Calculated longitudinal speed of sound, mean nearest-neighbour distance, Poisson's ratio and transverse speed of sound for crystals of four elements

This table holds longitudinal speed of sound, mean nearest-neighbour distance, Poisson's ratio and transverse speed of sound for 7 crystals of four elements, each obtained from HSE06 calculations run in the unnamed plane-wave code.

```
crystal     structure  longitudinal speed of sound (km/s)  mean nearest-neighbour distance (Å)  Poisson's ratio  transverse speed of sound (km/s)
SrTiNiAs2       I-4m2                                 4.4                                 2.63            0.317                              2.28
SrZnCuGe2       I-4m2                                 4.7                                 2.69            0.206                              2.84
Ti2NiPtGe2      P-4m2                                 5.7                                 2.47            0.291                              3.09
AlB2SbAs2        P3m1                                 6.4                                 2.20            0.201                              3.89
AlB2SbP2         P3m1                                 7.6                                 2.12            0.203                              4.62
HfTi3CN3        Pm-3m                                 8.5                                 2.16            0.225                              5.07
Ca2SiGeO6       Fm-3m                                 9.5                                 1.95            0.227                              5.62
```

Crystals with a higher transverse speed of sound mostly have a smaller mean nearest-neighbour distance. Counterexample: SrZnCuGe2, transverse speed of sound 2.84 km/s, mean nearest-neighbour distance 2.69 Å, against SrTiNiAs2, transverse speed of sound 2.28 km/s, mean nearest-neighbour distance 2.63 Å. The transverse speed of sound is higher for SrZnCuGe2, the mean nearest-neighbour distance larger. SrZnCuGe2 has the largest mean nearest-neighbour distance in the table, 2.69 Å, and Ca2SiGeO6 the smallest, 1.95 Å.